The Debye temperature and elastic constant C13 of crystals that contain zinc

This table gives the Debye temperature and elastic constant C13 of 9 crystals that contain zinc. The figures were calculated, using PET-OMat-S within UPET. The column of mean atomic masses needs no calculation, since it comes straight from the formula.

```
crystal    structure  elastic Debye temperature (K)  C13 (GPa)  mean atomic mass (u)
ZnCrSe2         P3m1                          178.9         42                  68.8
Zn6TeSe5        P3m1                          251.5         29                  76.2
ZnCdTe2         P3m1                          180.8         21                 108.2
Zn2HgTe2S       P3m1                          182.2         28                 103.1
SrZnGaPt         R3m                          198.4         29                 104.5
Zn2CdSe2S      I-4m2                          252.2         45                  72.2
Zn2CdNi       P4/mmm                          226.1         73                  75.5
ZnCo          P6/mmm                          362.3         40                  62.2
La2Zn6Sn3      P-62m                          241.0         41                  93.3
```

The mean atomic mass and the elastic constant C13 tend to move in opposite directions: a higher mean atomic mass mostly goes with a lower elastic constant C13. Compare Zn2CdNi with ZnCo. The mean atomic mass is 75.5 u for Zn2CdNi and 62.2 u for ZnCo, so Zn2CdNi has the higher mean atomic mass, but its elastic constant C13 is higher: 73 GPa against 40 GPa.